The table lists transverse speed of sound and formation energy for 8 crystals of four elements, calculated with PET-OMat-S in UPET.

| crystal | transverse speed of sound (km/s) | formation energy (eV/atom) |
|---|---|---|
| TiCrCN (Cm) | 4.3 | -0.75 |
| ZrHfAlN3 (P3m1) | 4.1 | -1.52 |
| YScInN3 (P-3m1) | 3.9 | -1.13 |
| Mn2AlCo4Ge (P4/nmm) | 3.6 | -0.33 |
| Y3Al3In2N8 (Pm) | 3.3 | -1.03 |
| Al5Sb3AsP (Cm) | 3.0 | -0.28 |
| Ni3PtSi2Ge2 (Pm) | 2.6 | -0.42 |
| AlGa4InSb6 (Cm) | 2.2 | -0.13 |

The formation energy and the transverse speed of sound tend to move in opposite directions across the table. Compare TiCrCN with YScInN3: formation energy -0.75 eV/atom and -1.13 eV/atom, transverse speed of sound 4.3 km/s and 3.9 km/s. Here the higher formation energy comes with the higher transverse speed of sound. The transverse speed of sound is highest for TiCrCN at 4.3 km/s and lowest for AlGa4InSb6 at 2.2 km/s. For the remaining entries the mean transverse speed of sound is 2.9 km/s, against 3.9 km/s for the 4 that contain nitrogen. The calculations leave open whether all of these crystals can be made. A few exist only on paper.